A table of calculated mean nearest-neighbour distance, electron affinity and surface energy for films that contain indium

We calculated the mean nearest-neighbour distance, electron affinity and surface energy of 17 films that contain indium with r2SCAN, using the unnamed plane-wave code, and collected the results in the table below.

| crystal | crystal structure | film | mean nearest-neighbour distance (Å) | electron affinity (eV) | surface energy (J/m²) |
|---|---|---|---|---|---|
| Sc2AlInN4(11-20) | R-3m | 4.7 Å | 2.04 | 3.21 | 2.64 |
| AlGa4InN6(010) | Cm | 9.8 Å | 1.90 | 4.12 | 1.84 |
| Hf2InPt2Sb(110) | I-42d | 4.5 Å | 2.62 | 4.04 | 1.69 |
| In2O3(010) | Pbcn | 5.5 Å | 2.08 | 5.41 | 1.50 |
| InN(10-10) | wurtzite | 12.3 Å | 2.11 | 4.86 | 1.44 |
| InCuO2(11-20) | R-3m | 10.1 Å | 1.90 | 4.02 | 1.07 |
| Li2ScInO4(100) | I-4m2 | 8.5 Å | 2.09 | 2.30 | 0.96 |
| LiInO2(100) | I4_1/amd | 10.8 Å | 2.14 | 3.23 | 0.90 |
| In2CO(11-20) | P3m1 | 3.7 Å | 2.09 | 4.73 | 0.89 |
| ScInS2(11-20) | P6_3/mmc | 5.5 Å | 2.58 | 3.23 | 0.68 |
| InAs(110) | zinc blende | 10.8 Å | 2.63 | 4.14 | 0.58 |
| Al2In3As5(11-20) | R3m | 4.2 Å | 2.49 | 3.53 | 0.52 |
| In5Sb2P3(11-20) | R3m | 8.7 Å | 2.62 | 3.82 | 0.48 |
| InAgS2(010) | Pna2_1 | 16.3 Å | 2.47 | 4.70 | 0.42 |
| AlGaIn2Sb4(010) | Cm | 4.5 Å | 2.66 | 3.72 | 0.42 |
| AlGa2In2Sb5(11-20) | R3m | 4.5 Å | 2.66 | 3.74 | 0.41 |
| InCl(001) | Cmcm | 11.3 Å | 2.80 | 3.22 | 0.15 |

For Hf2InPt2Sb(110) and InAs(110), the mean nearest-neighbour distance was almost equal (2.62 Å against 2.63 Å), whereas the surface energy differed clearly (1.69 J/m² against 0.58 J/m²). Across the table, the surface energy mostly decreased where the mean nearest-neighbour distance increased. The tendency did not hold for Hf2InPt2Sb(110) compared with In2CO(11-20): with a larger mean nearest-neighbour distance (2.62 Å against 2.09 Å), Hf2InPt2Sb(110) had a higher surface energy, 1.69 J/m² against 0.89 J/m².